Calculated minimum direct gap, electron affinity and ionisation energy of films that contain sulfur

Listed here are the minimum direct gap, electron affinity and ionisation energy of 9 films that contain sulfur. Each value was computed with HSE06 in VASP 6.6.1. The crystal structures used here were relaxed beforehand with PBEsol.

| crystal | crystal structure | film | minimum direct gap (eV) | electron affinity (eV) | ionisation energy (eV) |
|---|---|---|---|---|---|
| TaCuS3(001) | Pnma | 17.5 Å | 1.21 | 4.96 | 6.2 |
| Zn3Cd2SeS4(11-20) | R3m | 7.9 Å | 3.00 | 3.60 | 6.6 |
| MgCdSeS(11-20) | R3m | 8.3 Å | 3.24 | 3.58 | 6.8 |
| Sc2GeS4(100) | I-4m2 | 5.2 Å | 2.64 | 3.51 | 5.3 |
| Mg3Hg2SeS4(11-20) | R3m | 4.1 Å | 2.98 | 3.40 | 6.4 |
| MgS2(11-20) | R-3m | 5.9 Å | 2.46 | 3.30 | 5.5 |
| Zn2TeS(11-20) | P3m1 | 8.1 Å | 2.97 | 3.02 | 6.0 |
| Mg5Se2S3(010) | Cm | 8.2 Å | 4.03 | 2.95 | 7.0 |
| ZnS(11-20) | R3m | 3.8 Å | 4.23 | 2.69 | 6.9 |

At 4.23 eV, the minimum direct gap of ZnS(11-20) is the largest here. The minimum direct gap of TaCuS3(001), 1.21 eV, is the smallest. Crystals with a larger minimum direct gap mostly have a higher ionisation energy too. An exception is Sc2GeS4(100). It has a larger minimum direct gap than TaCuS3(001) (2.64 eV and 1.21 eV), yet a lower ionisation energy (5.3 eV and 6.2 eV).